### Films that contain platinum: work function and mean nearest-neighbour distance

The following data cover 7 films that contain platinum. Their work function and mean nearest-neighbour distance were calculated with PBEsol, using the unnamed code.

<table>
<tr><th>crystal</th><th>crystal structure</th><th>film</th><th>work function (eV)</th><th>mean nearest-neighbour distance (Å)</th></tr>
<tr><td>MnFeNiPt(11-20)</td><td>R3m</td><td>5.3 Å</td><td>4.48</td><td>2.434</td></tr>
<tr><td>PtGe(010)</td><td>–</td><td>7 Å, Pt at the surface</td><td>4.79</td><td>2.460</td></tr>
<tr><td>Al6Ni2CuPt(11-20)</td><td>P3m1</td><td>4.1 Å</td><td>4.67</td><td>2.442</td></tr>
<tr><td>Pt4SiGe2C(001)</td><td>–</td><td>11 Å, C at the surface</td><td>4.56</td><td>2.201</td></tr>
<tr><td>Zn4NiPdPt2(110)</td><td>–</td><td>9 Å, Pd at the surface</td><td>4.93</td><td>2.556</td></tr>
<tr><td>Pd3PtTe2S2(10-10)</td><td>–</td><td>7 Å, S at the surface</td><td>5.46</td><td>2.604</td></tr>
<tr><td>Pt3Ru2(10-11)</td><td>R-3m</td><td>9.4 Å</td><td>5.18</td><td>2.620</td></tr>
</table>

On the whole, a larger mean nearest-neighbour distance goes with a larger work function. The tendency does not hold for MnFeNiPt(11-20) and Pt4SiGe2C(001). Here the crystal with the larger mean nearest-neighbour distance, MnFeNiPt(11-20) (2.434 Å against 2.201 Å), has the smaller work function (4.48 eV against 4.56 eV). The largest mean nearest-neighbour distance in the table belongs to Pt3Ru2(10-11), at 2.620 Å, and the smallest to Pt4SiGe2C(001), at 2.201 Å.